### Crystals of space group Cm: mean nearest-neighbour distance, formation energy and density

For 12 crystals of space group Cm, the mean nearest-neighbour distance, formation energy and density were calculated at the PBEsol level using VASP 6.6.1. The results are collected in the following table. The mean atomic mass column is derived from the formula of each crystal, not calculated.

| crystal | mean atomic mass (u) | mean nearest-neighbour distance (Å) | formation energy (eV/atom) | density (g/cm³) |
|---|---|---|---|---|
| Ba2Zr3HfSn2O12 | 57.8 | 2.153 | -2.9811 | 6.63 |
| W3MoO12 | 52.5 | 1.796 | -2.1628 | 6.24 |
| BaSrBi2O6 | 73.9 | 2.236 | -1.9264 | 7.69 |
| BaSr3Cu4O8 | 48.9 | 2.034 | -1.7846 | 5.55 |
| TaNbCN | 75.0 | 2.190 | -0.9549 | 11.66 |
| Al3In2BN6 | 33.8 | 1.829 | -0.7699 | 5.03 |
| Ca2Si2AsP2Br3 | 51.3 | 2.484 | -0.7056 | 3.32 |
| Ga6Sb5As | 91.8 | 2.582 | -0.1361 | 5.54 |
| AlGaIn4Sb4As2 | 99.4 | 2.613 | -0.1165 | 5.44 |
| GaIn3Sb3P | 101.3 | 2.635 | -0.0643 | 5.50 |
| Al5In3Bi2Sb4P2 | 90.4 | 2.573 | -0.0623 | 5.13 |
| SiGe8Sn | 72.8 | 2.449 | 0.0258 | 5.14 |

The density is highest for TaNbCN and lowest for Ca2Si2AsP2Br3, at 11.66 g/cm³ and 3.32 g/cm³ respectively. The formation energy and the density tend to run in opposite directions: where the formation energy is higher, the density is usually lower. An exception: GaIn3Sb3P has a higher formation energy than Al3In2BN6 (-0.0643 eV/atom and -0.7699 eV/atom), but the density of GaIn3Sb3P, 5.50 g/cm³, is higher than that of Al3In2BN6, 5.03 g/cm³. Of the crystals in the table, 3 contain phosphorus. Their mean density is 4.65 g/cm³, against 6.55 g/cm³ for the others.